For this table we took 11 films that contain cobalt and ran PBEsol calculations in the unnamed code to get their mean nearest-neighbour distance and work function.

```
crystal                crystal structure                     film  mean nearest-neighbour distance (Å)  work function (eV)
TiAl4Co(010)                           –  10 Å, Al at the surface                               2.5119                 4.3
Ti5Al12Co5Ge8(010)                     –  10 Å, Ge at the surface                               2.5117                 4.4
Al4CoNiRu2(100)                   I4/mmm                    6.2 Å                               2.4787                 4.9
TiAlCoRu(110)                      F-43m                    6.3 Å                               2.4703                 4.6
Ti5Al12Co5Pt8(010)                     –  10 Å, Pt at the surface                               2.4548                 4.7
Al13Co6Ni3Ag2Ir6(110)                  –   8 Å, Ag at the surface                               2.4503                 4.5
Al13Co6Ni3Pt2Ir6(110)                  –   8 Å, Pt at the surface                               2.4388                 4.9
CoIr2Ru(010)                          Cm                    4.0 Å                               2.4348                 4.9
Al5Co2NiIr2(110)                       –   8 Å, Al at the surface                               2.4220                 4.5
Fe3Co2(001)                       I4/mmm                    7.0 Å                               2.4003                 4.1
Al13Co6Ni3Ir6Si2(110)                  –   8 Å, Si at the surface                               2.3828                 4.7
```

The largest mean nearest-neighbour distance in the table belonged to TiAl4Co(010) (2.5119 Å), and the smallest mean nearest-neighbour distance belonged to Al13Co6Ni3Ir6Si2(110) (2.3828 Å). Put side by side, work function and mean nearest-neighbour distance showed no clear relation for these crystals.